Summary of computed maximum gap near the Fermi level and maximum atomic spin moment for point defects in crystals that contain tellurium

The table lists the maximum gap near the Fermi level and maximum atomic spin moment of 8 point defects in crystals that contain tellurium, calculated with PBE in CP2K 2026.2. Prior to these calculations, the structures were relaxed with PBEsol.

| crystal | crystal structure | defect | max. gap near the Fermi level (eV) | max. spin moment of an atom (μB) |
|---|---|---|---|---|
| In2CuAgTe4 | I-4 | Ti-doped, cell of 32 atoms | 0.255 | 1.061 |
| TiRuTe | half-Heusler | Ti vacancy, cell of 23 atoms | 0.344 | 0.000 |
| Cd5Te4Se | R3m | Mn-doped, cell of 30 atoms | 0.501 | 4.756 |
| Cd3TeO6 | P2_1/c | 8.33% N | 0.570 | 0.864 |
| ZnCdHgTe3 | P3m1 | Hg vacancy, cell of 23 atoms | 0.571 | 0.000 |
| Fe2TeSO8F2 | C2 | Ni-doped, cell of 28 atoms | 0.635 | 4.105 |
| MnZnTe2 | P-4m2 | Mn-on-Zn antisite, cell of 32 atoms | 1.075 | 4.687 |
| CsRbIn2Te4 | C2 | As-doped, cell of 32 atoms | 1.121 | 0.747 |

In this set of crystals, the maximum atomic spin moment varied without any apparent dependence on the maximum gap near the Fermi level. The maximum gap near the Fermi level was largest for As-doped CsRbIn2Te4 (1.121 eV) and smallest for Ti-doped In2CuAgTe4 (0.255 eV).